### Crystals that contain zinc: minimum optical phonon frequency, band gap, isotopically pure lattice thermal conductivity at 300 K and maximum zone-centre phonon frequency without LO shift

The table lists the minimum optical phonon frequency, band gap, isotopically pure lattice thermal conductivity at 300 K and maximum zone-centre phonon frequency without LO shift of 9 crystals that contain zinc, all calculated with r2SCAN in the unnamed code.

```
crystal,structure,min. optical phonon at Γ (cm⁻¹),band gap (eV),"lattice thermal conductivity at 300 K, single isotopes (W/(m K))","max. phonon at Γ, no LO shift (cm⁻¹)"
ZnCdSe2,Pmn2_1,35.43,1.33,5,211.6
ZnCu2GeSe4,I-4,62.39,0.31,6,255.8
ZnCd2SeS2,Imm2,52.78,1.58,9,305.0
CdZnS2,Pmn2_1,45.13,1.98,10,322.4
Zn5Te2Se3,R3m,32.91,1.04,10,235.6
Zn3CdSeS3,P3m1,40.22,1.88,11,338.2
MgZn5Te6,Pmm2,35.88,1.90,14,270.4
ZnSnSb2,P-4m2,47.55,0.00,15,198.4
VZn2N3,Cmc2_1,112.76,1.47,27,834.9
```

No crystal in the table exceeds CdZnS2 in band gap (1.98 eV), and none falls below ZnSnSb2 (0.00 eV). Sorting the table by band gap shows the maximum zone-centre phonon frequency without LO shift increasing for the most part.

MgZn5Te6 and VZn2N3 do not fit the pattern. With 1.90 eV, MgZn5Te6 has a larger band gap than VZn2N3 with 1.47 eV, yet the maximum zone-centre phonon frequency without LO shift of MgZn5Te6 (270.4 cm⁻¹) is lower than that of VZn2N3 (834.9 cm⁻¹). The 3 crystals that contain sulfur have a mean band gap of 1.81 eV, the remainder one of 1.01 eV.